Summary of calculated lattice parameter b and maximum zone-centre phonon frequency without LO shift in crystals of space group Amm2 that contain oxygen

This table covers 7 crystals of space group Amm2 that contain oxygen. The lattice parameter b and maximum zone-centre phonon frequency without LO shift shown for each were computed with SevenNet-l3i5+D3(BJ), and the runs were done in SevenNet.

```
crystal     b (Å)  max. phonon at Γ, no LO shift (cm⁻¹)
Zr2TiPb3O9  5.802                                 758.1
KLaZr2O6    5.843                                 744.0
BaTi2SnO6   5.686                                 641.1
YTaPb2O6    6.149                                 766.4
TaNbV2O10   6.992                                 954.9
KZr2BiO6    5.855                                 742.0
ScTaPb2O6   5.791                                 727.8
```

The maximum zone-centre phonon frequency without LO shift is highest for TaNbV2O10, with 954.9 cm⁻¹, and lowest for BaTi2SnO6, with 641.1 cm⁻¹. If you sort the crystals by maximum zone-centre phonon frequency without LO shift, the lattice parameter b mostly increases along with it, though a few crystals break the pattern. The trend does not hold for Zr2TiPb3O9 and KZr2BiO6. With 758.1 cm⁻¹ against 742.0 cm⁻¹, Zr2TiPb3O9 has the higher maximum zone-centre phonon frequency without LO shift, and still its lattice parameter b, at 5.802 Å, is smaller than that of KZr2BiO6, at 5.855 Å. The mean maximum zone-centre phonon frequency without LO shift is 816.4 cm⁻¹ for the 3 crystals that contain tantalum and 721.3 cm⁻¹ for all others.

Calculations of this kind do not show whether all of these crystals can be made. Some of them exist only on paper.